Below: mean nearest-neighbour distance and work function for 12 sheets that contain tellurium, as calculated with r2SCAN in VASP 6.6.1.

| crystal | mean nearest-neighbour distance (Å) | work function (eV) |
|---|---|---|
| ZrSnTe4 | 2.92 | 5.52 |
| SnTeSe | 2.86 | 5.47 |
| NiBi2Te4 | 2.90 | 4.42 |
| GeSnTe3Se | 2.76 | 5.29 |
| HfSn3Te8 | 2.92 | 5.48 |
| NbW3Te4Se4 | 2.61 | 5.18 |
| HfSn2Te6 | 2.92 | 5.47 |
| GeSn2Te6 | 2.88 | 5.28 |
| NbTeSe | 2.67 | 5.32 |
| HfTeS | 2.66 | 4.97 |
| In2Te3 | 2.93 | 5.65 |
| Nb2Te3S | 2.62 | 5.30 |

The largest work function in the table was found for In2Te3, at 5.65 eV. The smallest work function was that of NiBi2Te4, at 4.42 eV. In most cases, a crystal with a larger work function also showed a larger mean nearest-neighbour distance. Nb2Te3S and NiBi2Te4 were one exception. Although Nb2Te3S had the larger work function (5.30 eV, against 4.42 eV for NiBi2Te4), its mean nearest-neighbour distance of 2.62 Å was smaller than the 2.90 Å of NiBi2Te4.